# A survey of crystals that contain manganese by calculated net spin moment per atom and density

The table below collects the calculated net spin moment per atom and density of 10 crystals that contain manganese, obtained with r2SCAN in the unnamed plane-wave code. Mean atomic masses are taken from the formula rather than from the calculations.

```
crystal	mean atomic mass (u)	net moment per atom (μB)	density (g/cm³)
Mn3AlPt4 (Im-3m)	122	1.7	13.541
MnFeNiPt (Pmm2)	91	0.0	11.443
Mn2FeCo2Ni2Cu (P4mm)	58	1.8	8.289
MnSn (P6/mmm)	87	1.2	7.612
MnNi (CsCl type)	57	2.4	7.584
MnTlCuN2 (P-4m2)	70	0.5	7.080
MnHO2 (Pmn2_1)	22	1.0	4.298
MnS (R-3m)	43	0.0	4.186
CaMnPF (P4/nmm)	36	0.9	3.739
KNaMnCl6 (P312)	37	0.3	2.155
```

- As a rule, the density tends to be higher where the mean atomic mass is higher.
- An exception appears with KNaMnCl6 and MnHO2. Although KNaMnCl6 has the higher mean atomic mass (37 u against 22 u), its density of 2.155 g/cm³ is lower than the 4.298 g/cm³ of MnHO2.
- Compared with MnHO2, KNaMnCl6 has the heavier atoms, yet its volume per atom of 28.228 Å³, against 8.494 Å³, is enough to make it the less dense of the two.
- Of the crystals listed, Mn3AlPt4 has the highest density, 13.541 g/cm³, and KNaMnCl6 the lowest, 2.155 g/cm³.

These calculations leave open whether all of the crystals can be made. Some of them exist only on paper.